**Point defects in crystals that contain oxygen: maximum atomic spin moment and gap between filled and empty levels**

We use SIESTA 5.4.2 to calculate, with PW91, the maximum atomic spin moment and gap between filled and empty levels of 7 point defects in crystals that contain oxygen. The table collects the results. PBE supplies the relaxed structures on which these calculations rest.

| crystal | crystal structure | defect | max. spin moment of an atom (μB) | gap between filled and empty levels (eV) |
|---|---|---|---|---|
| LiNbO3 | R3c | Li vacancy, cell of 39 atoms | 0.11 | 0.00 |
| LuBi2ClO4 | P4/mmm | 12.5% Ti | 0.78 | 0.00 |
| TaNbO5 | Pmn2_1 | N-doped, cell of 28 atoms | 0.60 | 0.00 |
| CaV2O6 | C2/m | O vacancy (site 1 of 3), cell of 26 atoms | 0.73 | 0.08 |
| GaInO3 | P6_3/mmc | P-doped, cell of 30 atoms | 0.62 | 0.10 |
| Mg2ZnCdO4 | Pm | Cu-doped, cell of 32 atoms | 0.57 | 0.19 |
| Mg2PbS3O12 | P6_3/m | H interstitial, cell of 37 atoms | 0.75 | 3.21 |

Here the gap between filled and empty levels gives no clear guide to the maximum atomic spin moment.